# Films with (100) faces: electron affinity, band gap and ionisation energy

For 16 films with (100) faces we computed the electron affinity, band gap and ionisation energy with PBE+D3(BJ) in CP2K 2026.2, and the results are collected in the table. The crystal structures were relaxed beforehand with PBE, a different method from the one used for these values.

| crystal | crystal structure | film | electron affinity (eV) | band gap (eV) | ionisation energy (eV) |
|---|---|---|---|---|---|
| LaLuO3(100) | Pnma | 9.0 Å | 2.2 | 2.995 | 5.22 |
| BaCdSbF(100) | P4/nmm | 9.3 Å | 2.3 | 0.801 | 3.15 |
| Na2Ag2TeO(100) | Cmm2 | 16.3 Å | 2.7 | 1.571 | 4.24 |
| LaCuSO(100) | P4/nmm | 6.0 Å | 2.7 | 0.957 | 3.62 |
| Mg2ZnO3(100) | C2/m | 19.2 Å | 2.9 | 2.448 | 5.32 |
| LaLuS3(100) | P2_1/m | 13.7 Å | 3.4 | 2.153 | 5.51 |
| AlIn4P5(100) | I-4 | 18.5 Å | 3.4 | 1.010 | 4.39 |
| Zn5TeSe2S2(100) | I-4m2 | 4.0 Å | 3.4 | 1.792 | 5.22 |
| Ag2IBr(100) | P4/nmm | 4.3 Å | 3.6 | 2.045 | 5.69 |
| Al5P4N(100) | Imm2 | 3.7 Å | 3.8 | 2.156 | 5.99 |
| CsLiTeO4(100) | I-4 | 15.1 Å | 4.1 | 2.623 | 6.70 |
| Cu2GeSe3(100) | Imm2 | 4.0 Å | 4.1 | 0.654 | 4.76 |
| Al2InAs2P(100) | Imm2 | 8.2 Å | 4.1 | 1.256 | 5.37 |
| Bi2Se3(100) | Pnma | 11.7 Å | 4.4 | 1.010 | 5.36 |
| ZnSnN2(100) | Pca2_1 | 8.9 Å | 4.9 | 0.170 | 5.07 |
| SnSiO4(100) | P2_1 | 4.6 Å | 5.2 | 2.786 | 7.98 |

The highest ionisation energy belongs to SnSiO4(100) (7.98 eV), the lowest ionisation energy to BaCdSbF(100) (3.15 eV). A higher ionisation energy is usually found in the crystals with a larger band gap, although not in every case. An example that breaks the trend is LaLuO3(100), which has a larger band gap than Ag2IBr(100) (2.995 eV and 2.045 eV) but an ionisation energy that is lower (5.22 eV and 5.69 eV). We see the same kind of deviation for Na2Ag2TeO(100) relative to ZnSnN2(100). Its band gap is larger (1.571 eV, compared with 0.170 eV for ZnSnN2(100)), and still its ionisation energy is lower, at 4.24 eV as opposed to 5.07 eV.